Calculated density and mean nearest-neighbour distance of crystals of space group I4/mcm

The table lists the density and mean nearest-neighbour distance of 8 crystals of space group I4/mcm, calculated with SevenNet-l3i5 in SevenNet.

```
crystal  density (g/cm³)  mean nearest-neighbour distance (Å)
Ba3TiO5            5.407                                 2.25
WP2                9.290                                 2.31
Ta5Si3            12.776                                 2.57
Ta2Si             13.270                                 2.61
Hf2Si             11.379                                 2.73
InTlTe2            6.857                                 3.06
HgPb2             11.257                                 3.20
Th2In             10.411                                 3.22
```

Of all entries, the mean nearest-neighbour distance is largest for Th2In, at 3.22 Å, and smallest for Ba3TiO5, at 2.25 Å. The mean nearest-neighbour distance and the density of these crystals do not appear to be related in any systematic way.